The table below lists the elastic constant C12 and formation energy of 10 crystals of space group P3m1, calculated with PET-MAD-S 1.6+D3(BJ) in UPET. Mean atomic masses were taken from the formulas, not from the calculations.

```
crystal      mean atomic mass (u)  C12 (GPa)  formation energy (eV/atom)
Ga7InTe3Se5                  86.3       21.8                      -0.566
Cd2TeSe                     107.8       36.6                      -0.621
Ga3As2P                      65.0       40.6                      -0.447
Ga3In5Se6S2                  82.6       26.2                      -0.685
Bi5SbTe6                    161.0       19.5                      -0.216
Al4GaInAs6                   61.8       47.5                      -0.509
HfSn3SeS7                    69.8       39.9                      -0.881
Al3As2P                      43.6       45.3                      -0.632
In3As2P                      87.5       43.5                      -0.360
GeSnSeS3                     61.1       51.2                      -0.392
```

- Start with the extremes: the elastic constant C12 is highest for GeSnSeS3, at 51.2 GPa, and lowest for Bi5SbTe6, at 19.5 GPa.
- There is a clear tendency in the table. Crystals whose elastic constant C12 is higher usually have a mean atomic mass that is lower.
- Ga7InTe3Se5 and Cd2TeSe break the rule: Cd2TeSe has a higher elastic constant C12 (36.6 GPa against 21.8 GPa) and still a higher mean atomic mass (107.8 u against 86.3 u).